Calculated mean nearest-neighbour distance, density and band gap of crystals that contain antimony

I used VASP with r2SCAN to calculate the mean nearest-neighbour distance, density and band gap of 9 crystals that contain antimony, and the table lists the results.

| crystal | structure | mean nearest-neighbour distance (Å) | density (g/cm³) | band gap (eV) |
|---|---|---|---|---|
| LaYCu2Sb4 | P4mm | 2.8967 | 7.281 | 0.000 |
| AuSn2Sb2 | C222 | 2.8332 | 8.520 | 0.000 |
| AlGaIn8Sb10 | Cm | 2.7678 | 5.466 | 0.182 |
| InAlSb2 | R3m | 2.7152 | 4.957 | 0.843 |
| Al3Ga2InSb6 | Pm | 2.6754 | 4.883 | 0.849 |
| Al5GaSb2As4 | Pmm2 | 2.4906 | 4.159 | 1.319 |
| Al5SbAs2P2 | R3m | 2.4287 | 3.369 | 0.587 |
| WMoSbAsP2 | Pm | 2.4223 | 8.723 | 0.000 |
| AlIn3Sb3N | R3m | 2.3439 | 5.661 | 0.000 |

Crystals with a larger band gap mostly have a lower density. The tendency does not hold for Al3Ga2InSb6 and Al5SbAs2P2. The band gap is 0.849 eV for Al3Ga2InSb6 and 0.587 eV for Al5SbAs2P2, so it is larger for Al3Ga2InSb6, whereas the density of Al3Ga2InSb6 (4.883 g/cm³) is higher than that of Al5SbAs2P2 (3.369 g/cm³). The mean band gap is 0.630 eV for the 6 crystals that contain aluminium and 0.000 eV for the others. Calculations of this kind do not show whether all of these crystals can be made, and some of them exist only on paper.